Crystals that contain mercury: calculated minimum optical phonon frequency, elastic constant C11, density and maximum zone-centre phonon frequency without LO shift

In the following table you will find 9 crystals that contain mercury together with their minimum optical phonon frequency, elastic constant C11, density and maximum zone-centre phonon frequency without LO shift. All of these numbers were calculated with SevenNet-0 in SevenNet.

| crystal | structure | min. optical phonon at Γ (cm⁻¹) | C11 (GPa) | density (g/cm³) | max. phonon at Γ, no LO shift (cm⁻¹) |
|---|---|---|---|---|---|
| TaHgO3 | cubic perovskite | -112 | 313 | 10.9 | 431.19 |
| CaHgC2O6 | R-3 | 80 | 122 | 4.7 | 1361.68 |
| Au5HgSbO6 | P-31c | -29 | 104 | 11.7 | 567.87 |
| La6InHgC2 | P4/mmm | 32 | 97 | 6.8 | 357.47 |
| Be3HgSe2S2 | P3m1 | 36 | 92 | 5.0 | 598.70 |
| Zn2CdHgS4 | P3m1 | 32 | 81 | 5.1 | 297.42 |
| AgHgO | P4/mmm | -90 | 59 | 9.8 | 413.66 |
| NaCuHg | P-6m2 | 43 | 58 | 7.4 | 141.98 |
| MgHgTeSe | P3m1 | 34 | 47 | 5.5 | 261.67 |

The highest elastic constant C11 in the table belongs to TaHgO3, at 313 GPa, and the lowest to MgHgTeSe, at 47 GPa. Crystals with a higher elastic constant C11 mostly have a higher maximum zone-centre phonon frequency without LO shift as well. The tendency does not hold for TaHgO3 and Be3HgSe2S2. The elastic constant C11 of TaHgO3 is 313 GPa and that of Be3HgSe2S2 is 92 GPa, but the maximum zone-centre phonon frequency without LO shift of TaHgO3, 431.19 cm⁻¹, is lower than the 598.70 cm⁻¹ of Be3HgSe2S2. The 4 crystals that contain oxygen have a mean elastic constant C11 of 150 GPa, the others one of 75 GPa. A negative entry in this table of phonon frequencies stands for an imaginary frequency, and such a frequency tells us that the structure, as given, is not stable.